Crystals of space group Fm-3m: degree of spin polarisation near the Fermi level, formation energy and net spin moment per atom

Listed are 9 crystals of space group Fm-3m and their degree of spin polarisation near the Fermi level, formation energy and net spin moment per atom. The calculations used PBEsol and were carried out in GPAW 26.7.0. Unlike the other columns, the mean atomic mass needs no calculation. The formula fixes it.

| crystal | mean atomic mass (u) | degree of spin polarisation (%) | formation energy (eV/atom) | net moment per atom (μB) |
|---|---|---|---|---|
| Rb3CeF6 | 51.05 | 96.79 | -3.109 | 0.09 |
| Ba2TaRuO6 | 65.27 | 75.29 | -2.542 | 0.10 |
| Na2MnAgF6 | 32.28 | 100.00 | -2.104 | 0.40 |
| Ba2RuSnO6 | 59.04 | 88.89 | -2.011 | 0.22 |
| Ca2FeTeO6 | 35.96 | 93.72 | -1.886 | 0.41 |
| TiCoBi2O6 | 62.08 | 43.00 | -1.551 | 0.05 |
| CaRu2GeO6 | 41.08 | 12.09 | -1.221 | 0.32 |
| La2VCuS6 | 58.47 | 50.77 | -1.203 | 0.07 |
| TaFe3 | 87.12 | 3.25 | -0.124 | 1.26 |

Between the formation energy and the net spin moment per atom, this table shows no clear connection.